Table of maximum gap near the Fermi level and distance to the site's neighbours for point defects in crystals that contain arsenic

For 14 point defects in crystals that contain arsenic, the maximum gap near the Fermi level and distance to the site's neighbours were calculated with PBEsol in GPAW and are given below.

| crystal | crystal structure | defect | max. gap near the Fermi level (eV) | mean distance to neighbours (Å) |
|---|---|---|---|---|
| GaAs | wurtzite | Si-doped, cell of 36 atoms | 0.32 | 2.41 |
| Al3Ga2InAs6 | Cm | Sn-doped, cell of 24 atoms | 0.38 | 2.65 |
| Al2In3As4P | R3m | Cd-doped, cell of 30 atoms | 0.42 | 2.61 |
| AlGa5As6 | P3m1 | In-doped, cell of 48 atoms | 0.44 | 2.58 |
| Al2AsP | R3m | 25% Ge, −1.2% biaxial strain in the (0001) plane | 0.49 | 2.44 |
| Al3Ga2As5 | R3m | Si-doped, cell of 30 atoms | 0.57 | 2.40 |
| Al4SbAs2P | R3m | Te-doped, cell of 32 atoms | 0.71 | 2.69 |
| Na2Mg2SbAs | Pmma | Ge-doped, cell of 24 atoms | 0.82 | 3.00 |
| Al2GaAs3 | P3m1 | Si-doped, cell of 24 atoms | 0.98 | 2.42 |
| Al5As3P2 | I-4m2 | Ge-doped, cell of 30 atoms | 1.26 | 2.50 |
| Si3Ge3As2P4 | – | 25% S, sheet | 1.27 | 2.33 |
| GeAs | – | 5.56% Al, sheet | 1.32 | 2.50 |
| Al4AsP3 | Pm | 12.5% Zn | 1.50 | 2.37 |
| Ca2AsCl | P3m1 | Sc-doped, +1.5% biaxial strain in the (0001) plane, cell of 36 atoms | 1.68 | 2.81 |

In the table, Si-doped GaAs has the smallest maximum gap near the Fermi level, 0.32 eV, and Sc-doped Ca2AsCl the largest, 1.68 eV. Sorting by maximum gap near the Fermi level leaves the distance to the site's neighbours without a recognizable pattern. Averaged over the 5 crystals that contain gallium, the maximum gap near the Fermi level is 0.54 eV, against 1.05 eV for the rest.